The table below covers 7 crystals of space group Pm-3m that contain hydrogen. Its columns give the lattice parameter a and bulk modulus. None of these values was measured. They come from PET-OMat-S calculations in UPET.

| crystal | a (Å) | bulk modulus (GPa) |
|---|---|---|
| Mg3PH3 | 4.8225 | 53 |
| Co3NiH4 | 3.7060 | 206 |
| AlFe3H | 3.6799 | 152 |
| Mg3AsH3 | 4.9397 | 49 |
| Mg3H3N | 4.2203 | 80 |
| CoNi3H4 | 3.7103 | 211 |
| Mg3SbH3 | 5.2505 | 41 |

Of all crystals here, CoNi3H4 has the highest bulk modulus: 211 GPa. Mg3SbH3 has the lowest bulk modulus: 41 GPa. In most cases a higher bulk modulus goes with a smaller lattice parameter a. Compare CoNi3H4 with AlFe3H. The bulk modulus is 211 GPa for CoNi3H4 and 152 GPa for AlFe3H. By the tendency, you would expect the opposite of what we find: the lattice parameter a of CoNi3H4 is larger, 3.7103 Å against 3.6799 Å. Among the crystals that contain magnesium, 4 in all, the mean bulk modulus is 56 GPa. Among the others it is 190 GPa.